This entry collects 11 point defects in crystals that contain caesium. For each one, the distance to the site's neighbours, maximum gap near the Fermi level and change in volume per atom were calculated with PBEsol, and the runs were done in Quantum ESPRESSO 7.5.

| crystal | crystal structure | defect | mean distance to neighbours (Å) | max. gap near the Fermi level (eV) | change in volume (%) |
|---|---|---|---|---|---|
| CsCuO | Cmcm | 12.5% F | 2.3084 | 0.306 | 0.22 |
| CsCdF3 | cubic perovskite | Rb-doped, cell of 40 atoms | 3.1209 | 3.135 | -0.44 |
| CsHSO4 | P2_1/c | N-doped, cell of 28 atoms | 1.3418 | 4.443 | 1.53 |
| Cs2Hg3S4 | Ibam | 12.5% Ba | 3.2604 | 1.516 | -0.98 |
| Cs2ClF | R-3m | Sr-doped, −1.2% biaxial strain in the (0001) plane, cell of 28 atoms | 2.6812 | 4.844 | -1.43 |
| Cs2NiO2 | I4/mmm | Pt-doped, cell of 25 atoms | 1.8407 | 0.988 | 1.05 |
| Cs2TiF6 | P-3m1 | 8.33% O | 1.9058 | 2.727 | 0.71 |
| CsAlO2 | I4_1/amd | Hg-doped, −1% biaxial strain in the (001) plane, cell of 32 atoms | 2.1727 | 2.870 | 3.29 |
| Cs3CuO | P6_3/mmc | F-doped, cell of 30 atoms | 2.8853 | 1.557 | 0.42 |
| Cs2MgZnF6 | Fm-3m | Cu-doped, cell of 40 atoms | 2.1078 | 3.410 | 0.65 |
| CsAu3O2 | P-3m1 | 16.7% Ba | 3.8118 | 1.287 | -3.08 |

As a rough rule in this set, the larger the change in volume per atom, the smaller the distance to the site's neighbours, with some pairs breaking the pattern. A case that breaks the pattern is Rb-doped CsCdF3. Its change in volume per atom of -0.44 % is larger than the -1.43 % of Sr-doped Cs2ClF, and yet its distance to the site's neighbours, at 3.1209 Å, is larger than the 2.6812 Å of Sr-doped Cs2ClF.

Likewise, Hg-doped CsAlO2 has a larger change in volume per atom than Pt-doped Cs2NiO2 (3.29 % and 1.05 %), while its distance to the site's neighbours of 2.1727 Å is larger than the 1.8407 Å found for Pt-doped Cs2NiO2. The change in volume per atom spans a range from -3.08 % for CsAu3O2 with 16.7% Ba up to 3.29 % for Hg-doped CsAlO2, which mark the smallest and largest values in the set.